This table contains 6 crystals of four elements. Their net spin moments per atom were computed with PBE in SIESTA. Prior to these calculations, the structures were relaxed with PBEsol. Unlike the other columns, the mean atomic mass is derived directly from the formula rather than calculated.

| crystal | structure | mean atomic mass (u) | net moment per atom (μB) |
|---|---|---|---|
| Fe3CoNi5Pt3 | Pmmm | 92.10 | 1.268 |
| Ba2YRuO6 | Fm-3m | 56.06 | 0.300 |
| Sr3CoIrO6 | R-3c | 55.46 | 0.363 |
| MnIn4FeO8 | F-43m | 49.86 | 0.653 |
| CrFeCo6Si8 | R3 | 42.88 | 0.161 |
| Zr2Ti2VN5 | Imm2 | 39.92 | 0.105 |

The net spin moment per atom ranges from 0.105 μB for Zr2Ti2VN5 to 1.268 μB for Fe3CoNi5Pt3. In most cases, the net spin moment per atom is larger where the mean atomic mass is higher.

One departure is seen for Ba2YRuO6, whose mean atomic mass of 56.06 u is higher than the 49.86 u of MnIn4FeO8, while its net spin moment per atom of 0.300 μB is smaller than the 0.653 μB of MnIn4FeO8. The 3 crystals that contain iron have a mean net spin moment per atom of 0.694 μB, against 0.256 μB for the remaining ones.